### Results: formation energy, net spin moment per atom and volume per atom of crystals of space group R-3m

The table below lists the formation energy, net spin moment per atom and volume per atom of 7 crystals of space group R-3m, as calculated with PBE+U in VASP 6.6.1.

```
crystal       formation energy (eV/atom)  net moment per atom (μB)  volume per atom (Å³)
NbNi3Ag2O8                        −1.315                      0.21                 12.21
Rb4CdNi3F12                       −2.663                      0.30                 16.29
Nb3Cr2Sb3O14                      −2.195                      0.27                 12.03
FeCu5F8                           −1.562                      0.00                 14.07
K2HfMn3F12                        −3.312                      0.28                 18.63
SrV4O11                           −2.466                      0.00                 14.23
Na4Ti3NiO8                        −2.594                      0.25                 10.85
```

An inverse relation between net spin moment per atom and formation energy is observed: a larger net spin moment per atom mostly goes with a lower formation energy. A counterexample is NbNi3Ag2O8, whose net spin moment per atom (0.21 μB) is larger than that of SrV4O11 (0.00 μB) but whose formation energy (−1.315 eV/atom) is higher than the value for SrV4O11 (−2.466 eV/atom).